**Table of density of states near the Fermi level, formation energy and mean nearest-neighbour distance for crystals of four elements**

The density of states near the Fermi level, formation energy and mean nearest-neighbour distance shown here were obtained from PBE calculations in VASP for 7 crystals of four elements. The mean atomic mass followed from the formula and was therefore not one of the calculated results.

```
crystal     structure  DOS within 0.2 eV of the Fermi level (states/eV per atom)  formation energy (eV/atom)  mean nearest-neighbour distance (Å)  mean atomic mass (u)
SrCaCd2O4      P4/mmm                                                      0.090                     -1.7044                                 2.32                 52.06
Al2CoNiRu        I4mm                                                      0.746                     -0.2490                                 2.48                 54.53
MnFe4CoNi2     P4/mmm                                                      1.233                      0.0693                                 2.47                 56.83
Cd3Ge3B2C2      P-6m2                                                      0.331                      0.8922                                 2.22                 60.08
Sc2AlGaAs4     P4/mmm                                                      0.346                     -0.6655                                 2.69                 60.79
ZrHf2WC4         C2/m                                                      0.303                     -0.7390                                 2.25                 85.01
AlIn2BiP2        P3m1                                                      0.204                     -0.1322                                 2.55                 87.92
```

Sc2AlGaAs4 had the largest mean nearest-neighbour distance of all the crystals, 2.69 Å, whereas the mean nearest-neighbour distance of Cd3Ge3B2C2 was the smallest, 2.22 Å. The density of states near the Fermi level and the mean nearest-neighbour distance did not appear to be related in any clear way.